**The band gaps of crystals that contain oxygen**

Calculations with LDA in GPAW 26.7.0 give the band gaps of the 8 crystals that contain oxygen listed below. Before these calculations, all structures were relaxed with a different method, r2SCAN. The mean atomic mass is not a calculated result. It follows directly from the formula.

```
crystal          structure  band gap (eV)  mean atomic mass (u)
V2O5                  C2/c          1.258                 25.98
CaTiO3                Imma          2.162                 27.19
Cu2As2O7              C2/m          0.000                 35.36
LuYAl2O6             P-3m1          3.503                 41.38
HfNb3O8               C222          0.000                 48.77
SrSnO3    cubic perovskite          1.237                 50.87
IrRu3O8               P2/m          0.000                 51.95
BaTeO3              P2_1/m          2.772                 62.59
```

The band gap hardly separates V2O5 from SrSnO3 (1.258 eV against 1.237 eV). Their mean atomic masses, 25.98 u and 50.87 u, differ clearly. Sorting by band gap leaves the mean atomic mass without a recognisable pattern.